Computed minimum optical phonon frequency, bulk modulus and transverse speed of sound of crystals of space group I4/mmm

The table gives minimum optical phonon frequency, bulk modulus and transverse speed of sound of 14 crystals of space group I4/mmm. These are calculated values, obtained with PET-OMat-S in UPET.

```
crystal     min. optical phonon at Γ (cm⁻¹)  bulk modulus (GPa)  transverse speed of sound (km/s)
YSc4N5                                  126                 182                             5.524
Zr2Hf2NbN5                               74                 258                             3.548
ZrMo2CN2                                 57                 262                             3.541
ZrHf4N5                                  82                 252                             3.289
MnNi4                                   128                 115                             3.241
AlMo2                                   173                 179                             3.112
Mn2Co3Pt2                                70                 189                             2.935
Ni2Pd                                   144                 187                             2.692
Fe2CoPt5                                 51                 180                             2.423
MnPd4                                    83                  87                             2.125
NiCu2Ag                                 138                 140                             2.109
Cu3Ir                                   138                 181                             2.034
MnPt4                                    57                 163                             1.873
HgPb2Te2Se                              -56                  32                             1.455
```

Sorting by transverse speed of sound roughly sorts by bulk modulus too. A higher transverse speed of sound mostly means a higher bulk modulus. The trend fails for MnNi4 and Cu3Ir. Of the two, MnNi4 has the higher transverse speed of sound, at 3.241 km/s against 2.034 km/s. Yet its bulk modulus of 115 GPa is lower than the 181 GPa of Cu3Ir. Read negative values as imaginary frequencies. Any such value means this form of the structure is not stable.